With GPAW 26.7.0, the minimum direct gaps were computed at the HSE06@PBE level for 13 crystals of three elements, which are collected in the following table. Prior to these calculations, all structures were relaxed with PBE+D3(BJ). The mean atomic mass listed in the table follows from the formula of each crystal rather than from the computed results.

```
crystal,structure,minimum direct gap (eV),mean atomic mass (u)
SbOF,Pnma,4.55,52.3
LiIO4,I4_1/a,3.67,33.0
MgHgI4,P-4m2,2.68,122.1
WMo3S8,Cm,1.99,60.7
AuBiF4,Cmmm,1.98,80.3
Sn3Se2S4,P3m1,1.86,71.4
AlGaTe2,P3m1,1.63,88.0
W2Se3S,P-6m2,1.53,106.1
Al2PBr,R3m,1.31,41.2
HfSeS,C2/m,1.23,96.5
Zn2AsBr,P2,1.22,71.4
YGaSe3,P3m1,1.08,79.1
Ga4PN3,Imm2,1.05,44.0
```

The minimum direct gap ranges from 1.05 eV for Ga4PN3 to 4.55 eV for SbOF. When the crystals are ordered by mean atomic mass, the values of the minimum direct gap show no clear trend. When the table is divided into the 3 crystals that contain gallium and the rest, mean values of the minimum direct gap of 1.25 eV and 2.20 eV are found.